## Calculated formation energy, lattice parameter a, density of states near the Fermi level and density of crystals of space group P-6m2 that contain fluorine

The calculations used PBE+D3(BJ) in GPAW and cover 8 crystals of space group P-6m2 that contain fluorine. For each, the table gives the formation energy, lattice parameter a, density of states near the Fermi level and density. Not all crystals considered here are necessarily possible to make. Some exist only on paper, and calculations of this kind do not decide the question.

```json
[
  {"crystal": "NbBi2SbF2", "formation energy (eV/atom)": -0.706, "a (Å)": 3.26, "DOS within 0.2 eV of the Fermi level (states/eV per atom)": 0.434, "density (g/cm³)": 9.0},
  {"crystal": "MoSbF", "formation energy (eV/atom)": -0.395, "a (Å)": 3.11, "DOS within 0.2 eV of the Fermi level (states/eV per atom)": 0.774, "density (g/cm³)": 7.2},
  {"crystal": "NbSbAs2F2", "formation energy (eV/atom)": -0.781, "a (Å)": 3.07, "DOS within 0.2 eV of the Fermi level (states/eV per atom)": 0.296, "density (g/cm³)": 6.3},
  {"crystal": "TaSbAs2F2", "formation energy (eV/atom)": -0.758, "a (Å)": 3.07, "DOS within 0.2 eV of the Fermi level (states/eV per atom)": 0.275, "density (g/cm³)": 7.7},
  {"crystal": "VSbAs2F2", "formation energy (eV/atom)": -0.728, "a (Å)": 3.00, "DOS within 0.2 eV of the Fermi level (states/eV per atom)": 0.366, "density (g/cm³)": 6.0},
  {"crystal": "NbPF", "formation energy (eV/atom)": -0.996, "a (Å)": 2.89, "DOS within 0.2 eV of the Fermi level (states/eV per atom)": 0.423, "density (g/cm³)": 5.1},
  {"crystal": "MoAsF", "formation energy (eV/atom)": -0.562, "a (Å)": 2.87, "DOS within 0.2 eV of the Fermi level (states/eV per atom)": 0.757, "density (g/cm³)": 6.8},
  {"crystal": "ReAsF", "formation energy (eV/atom)": -0.111, "a (Å)": 2.83, "DOS within 0.2 eV of the Fermi level (states/eV per atom)": 0.705, "density (g/cm³)": 10.6}
]
```

The lattice parameter a is largest for NbBi2SbF2 and smallest for ReAsF. The lattice parameter a does not follow the formation energy in any clear way here.